This table holds calculated change in volume per atom and maximum atomic spin moment for 10 point defects in crystals that contain fluorine. The method was r2SCAN, and the program VASP 6.6.1.

| crystal | crystal structure | defect | change in volume (%) | max. spin moment of an atom (μB) |
|---|---|---|---|---|
| Cs2IF | P4/mbm | Te-doped, cell of 32 atoms | 0.5 | 0.43 |
| Sr3AlO4F | I4/mcm | Ge-doped, cell of 36 atoms | 1.7 | 0.19 |
| Al2GaF9 | Cmmm | O-doped, cell of 24 atoms | 0.6 | 0.74 |
| AlF3 | R-3c | O-doped, cell of 32 atoms | 0.2 | 0.74 |
| NaIO2F2 | Cmcm | Hg-doped, cell of 24 atoms | 6.4 | 0.46 |
| Cs2InAgF6 | Fm-3m | 8.33% O | −3.0 | 0.41 |
| CaMgF4 | P4/mmm | Na-doped, cell of 24 atoms | −1.1 | 0.08 |
| MgF2 | P3_121 | 5.56% O | 1.1 | 0.75 |
| PbClF | P4/nmm | S-doped, cell of 24 atoms | 0.4 | 0.52 |
| MnF2 | P4_2/mnm | Fe-doped, cell of 24 atoms | −1.0 | 4.60 |

Of all entries, Fe-doped MnF2 has the largest maximum atomic spin moment (4.60 μB) and Na-doped CaMgF4 the smallest (0.08 μB). No clear connection between the change in volume per atom and the maximum atomic spin moment is apparent in these data.